## Table of band gap and electron affinity for films with (11-20) faces

The table lists band gap and electron affinity for 12 films with (11-20) faces, calculated with HSEsol in the unnamed code. The crystal structures were relaxed beforehand with PBEsol.

```json
[
  {"crystal": "Lu2Tl5Bi3Te10(11-20)", "crystal structure": "–", "film": "11 Å, Lu at the surface", "band gap (eV)": 0.807, "electron affinity (eV)": 3.95},
  {"crystal": "Al4SbAsP2(11-20)", "crystal structure": "R3m", "film": "10.0 Å", "band gap (eV)": 0.890, "electron affinity (eV)": 4.51},
  {"crystal": "Al3InSb3As(11-20)", "crystal structure": "R3m", "film": "8.7 Å", "band gap (eV)": 0.900, "electron affinity (eV)": 4.13},
  {"crystal": "Al2TeC(11-20)", "crystal structure": "R3m", "film": "9.1 Å", "band gap (eV)": 1.079, "electron affinity (eV)": 3.78},
  {"crystal": "AlInSbAs(11-20)", "crystal structure": "P3m1", "film": "6.5 Å", "band gap (eV)": 1.238, "electron affinity (eV)": 4.27},
  {"crystal": "In2TlP3(11-20)", "crystal structure": "P3m1", "film": "8.4 Å", "band gap (eV)": 1.571, "electron affinity (eV)": 3.99},
  {"crystal": "Zn3Hg2S5(11-20)", "crystal structure": "R3m", "film": "3.9 Å", "band gap (eV)": 2.959, "electron affinity (eV)": 3.52},
  {"crystal": "Mg3ZnO4(11-20)", "crystal structure": "R-3m", "film": "6.0 Å", "band gap (eV)": 2.964, "electron affinity (eV)": 2.73},
  {"crystal": "GaAlN2(11-20)", "crystal structure": "R3m", "film": "9.4 Å", "band gap (eV)": 3.275, "electron affinity (eV)": 3.22},
  {"crystal": "MgZn3O4(11-20)", "crystal structure": "R3m", "film": "4.8 Å", "band gap (eV)": 3.396, "electron affinity (eV)": 3.34},
  {"crystal": "CuScO2(11-20)", "crystal structure": "P6_3/mmc", "film": "8.0 Å", "band gap (eV)": 3.406, "electron affinity (eV)": 1.44},
  {"crystal": "Mg2Zn2CdS5(11-20)", "crystal structure": "R3m", "film": "3.9 Å", "band gap (eV)": 3.591, "electron affinity (eV)": 3.24}
]
```

Electron affinity ranges from 1.44 eV for CuScO2(11-20) to 4.51 eV for Al4SbAsP2(11-20). In general, where the band gap is larger, the electron affinity is smaller. Compare AlInSbAs(11-20) (band gap 1.238 eV, electron affinity 4.27 eV) with Lu2Tl5Bi3Te10(11-20) (band gap 0.807 eV, electron affinity 3.95 eV). Here the crystal with the larger band gap has the larger electron affinity.